## Computed mean nearest-neighbour distance and density of states near the Fermi level for a set of films that contain oxygen

Listed below are 12 films that contain oxygen, each with its mean nearest-neighbour distance and density of states near the Fermi level as calculated with WC in SIESTA 5.4.2.

| crystal | crystal structure | film | mean nearest-neighbour distance (Å) | DOS within 0.2 eV of the Fermi level (states/eV per atom) |
|---|---|---|---|---|
| Mg3Cu2O5(001) | – | 10 Å, Cu at the surface | 2.11 | 0.488 |
| Mg3ZnCu2O6(100) | – | 13 Å, Cu at the surface | 2.11 | 0.395 |
| Cd2Ag3BiO6(010) | C2/m | 15.2 Å | 2.10 | 0.266 |
| Mg3Ni2O5(001) | – | 10 Å, Ni at the surface | 2.07 | 0.239 |
| WO2(100) | rutile | 10.0 Å | 1.93 | 0.324 |
| MoO2(001) | P4_2/mnm | 6.7 Å | 1.92 | 0.238 |
| Ti2O3(0001) | R-3c | 6.9 Å | 1.91 | 1.191 |
| Si3Sn3Se2O10(010) | – | 10 Å, Se at the surface | 1.91 | 0.166 |
| TiWO4(100) | Pmma | 3.9 Å | 1.86 | 0.196 |
| CuO(101) | P4_2/mmc | 5.1 Å | 1.85 | 0.650 |
| VO2(001) | P4_2/mnm | 7.0 Å | 1.82 | 0.440 |
| CrO2(001) | P4_2/mnm | 7.2 Å | 1.78 | 0.141 |

Here the density of states near the Fermi level and the mean nearest-neighbour distance appear to vary independently of each other. Between CrO2(001) and Ti2O3(0001) lies the full spread in density of states near the Fermi level, from 0.141 states/eV per atom to 1.191 states/eV per atom.